The table below lists the ionisation energy, band gap, surface energy and mean nearest-neighbour distance of 8 films with (010) faces, all calculated with PBEsol in GPAW.

| crystal | crystal structure | film | ionisation energy (eV) | band gap (eV) | surface energy (J/m²) | mean nearest-neighbour distance (Å) |
|---|---|---|---|---|---|---|
| TiSiN2O(010) | Cc | 8.7 Å | 5.166 | 1.8 | 1.59 | 1.701 |
| HfSnO4(010) | P2_1/c | 7.2 Å | 7.746 | 2.3 | 1.40 | 2.005 |
| Al4AsP3(010) | Cm | 7.8 Å | 5.679 | 1.2 | 0.92 | 2.352 |
| BaGa2As2(010) | P2_1/c | 4.9 Å | 3.494 | 0.6 | 0.75 | 2.559 |
| GaInAs2(010) | Cm | 4.1 Å | 5.175 | 1.5 | 0.49 | 2.465 |
| Ge3Sn2Te3Se2(010) | Cm | 8.3 Å | 4.558 | 0.5 | 0.26 | 2.706 |
| Ag2S(010) | Cmcm | 10.4 Å | 5.740 | 1.1 | 0.24 | 2.397 |
| KCSN(010) | Pbcm | 6.6 Å | 6.172 | 4.3 | 0.16 | 1.685 |

As a rule, band gap and ionisation energy move together in this table. A larger band gap tends to come with a higher ionisation energy, though not in every case. A departure from this is found for TiSiN2O(010) and Ag2S(010). Although the band gap of TiSiN2O(010) is larger (1.8 eV versus 1.1 eV), its ionisation energy is lower (5.166 eV versus 5.740 eV). The highest ionisation energy in the table belongs to HfSnO4(010) (7.746 eV). The lowest belongs to BaGa2As2(010) (3.494 eV). Splitting the table helps here. The 3 crystals that contain arsenic average 4.783 eV in ionisation energy, while the rest average 5.876 eV.